The density of states near the Fermi level and Fermi velocity shown here were calculated for 11 crystals of space group P4mm with VASP at the SCAN level. Before these calculations, the structures were relaxed with PBEsol. The mean atomic mass needs no calculation, since it follows from each formula.

```
crystal   DOS within 0.2 eV of the Fermi level (states/eV per atom)  mean atomic mass (u)  mean Fermi velocity (×10⁵ m/s)
TaAlNiRu                                                       0.78                  91.9                             3.6
AlNiRuMo                                                       0.70                  70.7                             3.9
AlNiCuRh                                                       0.67                  63.0                             3.1
AlNiCuIr                                                       0.62                  85.4                             3.4
AlCoNiCu                                                       0.56                  52.0                             4.0
CoCu2Pt                                                        0.52                  95.3                             4.4
MnCdFePb                                                       0.48                 107.6                             4.4
AlNiCuPt                                                       0.46                  86.1                             4.6
ZnAlCd                                                         0.26                  68.3                            10.9
CuBiO2                                                         0.18                  76.1                             5.4
PdPtSiGe                                                       0.17                 100.6                             8.5
```

In general, the density of states near the Fermi level decreases as the Fermi velocity increases, though not in every case. Compare TaAlNiRu and AlNiCuRh. With 3.6 ×10⁵ m/s, the Fermi velocity of TaAlNiRu is higher than the 3.1 ×10⁵ m/s of AlNiCuRh, yet its density of states near the Fermi level, 0.78 states/eV per atom, is higher than 0.67 states/eV per atom. Crystals that contain nickel, 6 in number, average 3.8 ×10⁵ m/s in Fermi velocity, compared with 6.7 ×10⁵ m/s for the rest. At 10.9 ×10⁵ m/s, the Fermi velocity of ZnAlCd is the highest in the table. At 3.1 ×10⁵ m/s, that of AlNiCuRh is the lowest.